# Computed density, mean nearest-neighbour distance and formation energy for a set of crystals of space group C2/m

The following table reports calculated density, mean nearest-neighbour distance and formation energy for 9 crystals of space group C2/m, obtained with PBE in VASP. The mean atomic mass is determined by the composition and is therefore not an outcome of the calculations.

<table>
<tr><th>crystal</th><th>density (g/cm³)</th><th>mean nearest-neighbour distance (Å)</th><th>mean atomic mass (u)</th><th>formation energy (eV/atom)</th></tr>
<tr><td>SnO2</td><td>5.7</td><td>2.0174</td><td>50.2</td><td>-1.5047</td></tr>
<tr><td>HfNb3O8</td><td>6.6</td><td>2.0515</td><td>48.8</td><td>-2.7505</td></tr>
<tr><td>LiAg3Rh2O6</td><td>6.9</td><td>2.0399</td><td>52.7</td><td>-0.7462</td></tr>
<tr><td>Hf5N5O2</td><td>11.8</td><td>2.1726</td><td>82.9</td><td>-2.1253</td></tr>
<tr><td>Zr2WSnS8</td><td>4.3</td><td>2.4878</td><td>61.8</td><td>-0.9423</td></tr>
<tr><td>WMoSi4</td><td>8.0</td><td>2.6092</td><td>65.4</td><td>-0.4156</td></tr>
<tr><td>ZrNb7N8</td><td>8.1</td><td>2.1987</td><td>53.4</td><td>-1.1234</td></tr>
<tr><td>Sn3SeS2</td><td>5.4</td><td>2.9198</td><td>83.2</td><td>-0.4214</td></tr>
<tr><td>Zn2CdSnO4</td><td>6.7</td><td>2.1899</td><td>53.2</td><td>-1.0496</td></tr>
</table>

With a mean nearest-neighbour distance of 2.9198 Å, Sn3SeS2 stands at the upper end of the range, while SnO2, at 2.0174 Å, marks the lower end. For the majority of entries, a crystal whose mean atomic mass is higher than that of another also has a larger mean nearest-neighbour distance. Comparing Hf5N5O2 and Zr2WSnS8 shows a deviation from this behaviour, since Hf5N5O2 combines a higher mean atomic mass (82.9 u against 61.8 u) with a mean nearest-neighbour distance that is smaller (2.1726 Å against 2.4878 Å). A comparison of Hf5N5O2 and Sn3SeS2 reveals a clear difference in mean nearest-neighbour distance (2.1726 Å and 2.9198 Å) despite nearly equal values of the mean atomic mass (82.9 u and 83.2 u).

It should be kept in mind that such calculations do not establish whether every one of these crystals can be synthesised, and several exist only on paper.